### Crystals of space group P-6m2 and their volume per atom and elastic constant C12

The table below lists the volume per atom and elastic constant C12 of 6 crystals of space group P-6m2, as calculated with PBE+D3(BJ) in VASP 6.6.1.

```
crystal	volume per atom (Å³)	C12 (GPa)
AlInTe2	32.64	19.27
InS	26.18	26.42
WTeSe	21.96	29.83
ZrMoS4	19.32	70.52
WMoS2O2	14.31	84.21
WMoO4	11.50	173.45
```

The crystal ranked first by volume per atom is ranked last by elastic constant C12, and this reversal holds throughout the table. Separating the 3 crystals that contain molybdenum from the others gives mean volumes per atom of 15.04 Å³ and 26.93 Å³, respectively. AlInTe2 shows the largest volume per atom in the table (32.64 Å³), while the smallest belongs to WMoO4 (11.50 Å³).